### Mean nearest-neighbour distance, minimum optical phonon frequency and maximum zone-centre phonon frequency without LO shift of crystals that contain ruthenium

SevenNet 0.13.0 calculations at the SevenNet-l3i5 level supplied the mean nearest-neighbour distance, minimum optical phonon frequency and maximum zone-centre phonon frequency without LO shift of the 12 crystals that contain ruthenium collected here.

```
crystal     structure  mean nearest-neighbour distance (Å)  min. optical phonon at Γ (cm⁻¹)  max. phonon at Γ, no LO shift (cm⁻¹)
TaRuO4           Cmmm                                 2.01                             88.5                                   698
HfRu2MoO8        P2/m                                 2.01                             78.4                                   733
NaScRu2O6       I-42m                                 2.05                           -227.2                                   698
Ca2NbRuO6      P4/mmm                                 2.12                            -83.0                                   766
Sr2RuSnO6        I4/m                                 2.14                            -75.7                                   705
Ru4SiGe3           R3                                 2.43                             93.1                                   397
Ni7Ru           Im-3m                                 2.44                            -91.0                                   270
Ga2Ru          P4/mmm                                 2.55                             94.2                                   288
RhRu3            Pmmn                                 2.66                             65.2                                   230
IrRu5             R32                                 2.67                             98.3                                   223
PdRu           P4/mmm                                 2.70                            121.4                                   220
Ru3Sb      Cu3Au type                                 2.78                             63.2                                   190
```

Sorting the table by maximum zone-centre phonon frequency without LO shift reveals a broad trend: crystals with a higher maximum zone-centre phonon frequency without LO shift mostly have a smaller mean nearest-neighbour distance. Ca2NbRuO6 and TaRuO4 do not fit the pattern. The maximum zone-centre phonon frequency without LO shift of Ca2NbRuO6, 766 cm⁻¹, is higher than that of TaRuO4, 698 cm⁻¹, but its mean nearest-neighbour distance is larger: 2.12 Å versus 2.01 Å. Imaginary phonon frequencies appear in the table as negative numbers. Any such entry means the structure, as shown, is not stable. Whether every crystal here can actually be made is a question these calculations cannot answer, and some are known only on paper.